**Crystals of space group C2/m: Poisson's ratio, transverse speed of sound, longitudinal speed of sound and volume per atom**

The data set covers 12 crystals of space group C2/m. For each of them it gives the Poisson's ratio, transverse speed of sound, longitudinal speed of sound and volume per atom, calculated with SevenNet-l3i5 using SevenNet 0.13.0.

\begin{tabular}{lrrrr}
\hline
crystal & Poisson's ratio & transverse speed of sound (km/s) & longitudinal speed of sound (km/s) & volume per atom (Å³) \\
\hline
Ge2OF5 & 0.31 & 2.650 & 5.07 & 11.967 \\
NaCuO2 & 0.31 & 2.620 & 4.99 & 12.079 \\
Ca2TiTeO6 & 0.31 & 3.698 & 7.11 & 12.807 \\
CoW3Si6Ge2 & 0.33 & 2.977 & 5.96 & 13.754 \\
Y6GaInN8 & 0.30 & 3.576 & 6.70 & 13.981 \\
NiPt2Ir2 & 0.34 & 2.079 & 4.26 & 14.417 \\
Zn13Cr & 0.38 & 1.715 & 3.88 & 14.918 \\
TiW6 & 0.39 & 1.951 & 4.60 & 16.245 \\
CaLaPd4As4 & 0.44 & 1.255 & 3.80 & 19.731 \\
Bi4PIO4 & 0.27 & 1.701 & 3.05 & 20.466 \\
Na6ZnAlSn & 0.40 & 1.246 & 3.07 & 28.354 \\
Rb2LuYMg8Sb8 & 0.30 & 1.985 & 3.70 & 30.204 \\
\hline
\end{tabular}

A higher longitudinal speed of sound usually comes with a smaller volume per atom in this table, with some exceptions. Not every pair follows this. Y6GaInN8 has a higher longitudinal speed of sound than NaCuO2, 6.70 km/s against 4.99 km/s, yet its volume per atom is larger: 13.981 Å³ against 12.079 Å³. Bi4PIO4 and Na6ZnAlSn have nearly the same longitudinal speed of sound (3.05 km/s and 3.07 km/s) but clearly different volume per atom: 20.466 Å³ against 28.354 Å³.